The data set covers 10 point defects in crystals that contain gallium. For each of them the defect formation energy and outward shift of the neighbours were calculated in UPET with PET-OMAD-S, and the results are listed in the table.

| crystal | crystal structure | defect | defect formation energy (eV) | mean outward shift of neighbours (Å) |
|---|---|---|---|---|
| AlGa2SbAs2 | Imm2 | Sb vacancy, cell of 29 atoms | 2.08 | -0.509 |
| GaInAsP | Cm | As vacancy (next to 1 Ga and 3 In), cell of 35 atoms | 2.01 | -0.204 |
| AlGa2P3 | Imm2 | P-on-Al antisite, cell of 30 atoms | 2.39 | -0.114 |
| Ga5Pd | I4/mcm | Pd vacancy, cell of 23 atoms | 1.94 | -0.106 |
| GaPt5P | P4/mmm | Ga vacancy, cell of 27 atoms | 2.54 | -0.012 |
| Al2Ga | C2/c | Al-on-Ga antisite, cell of 36 atoms | -0.09 | -0.010 |
| AlGaRu2 | P4/mmm | Ru-on-Al antisite, cell of 32 atoms | 1.77 | -0.006 |
| GaAlAs2 | Cm | Al-on-Ga antisite (site 1 of 2), cell of 32 atoms | -0.25 | 0.002 |
| AlGa5Ru6 | Pmmm | Al-on-Ga antisite (site 1 of 3), cell of 24 atoms | -0.66 | 0.004 |
| Ga2SbAs | R3m | As-on-Ga antisite (next to 1 As and 3 Sb), cell of 28 atoms | 1.29 | 0.068 |

The defect formation energies and outward shifts of the neighbours in the table broadly move in opposite directions, so that a crystal with a higher defect formation energy usually has a smaller outward shift of the neighbours. An example that runs the other way is the Ga vacancy in GaPt5P, whose defect formation energy of 2.54 eV is higher than the 2.01 eV of the As vacancy in GaInAsP, while its outward shift of the neighbours, -0.012 Å, is larger than the -0.204 Å found for the As vacancy in GaInAsP. Among the crystals listed, the largest outward shift of the neighbours belongs to the As-on-Ga antisite in Ga2SbAs (0.068 Å) and the smallest outward shift of the neighbours to the Sb vacancy in AlGa2SbAs2 (-0.509 Å). All defects are neutral, and their energies refer to atoms exchanged with the pure elements.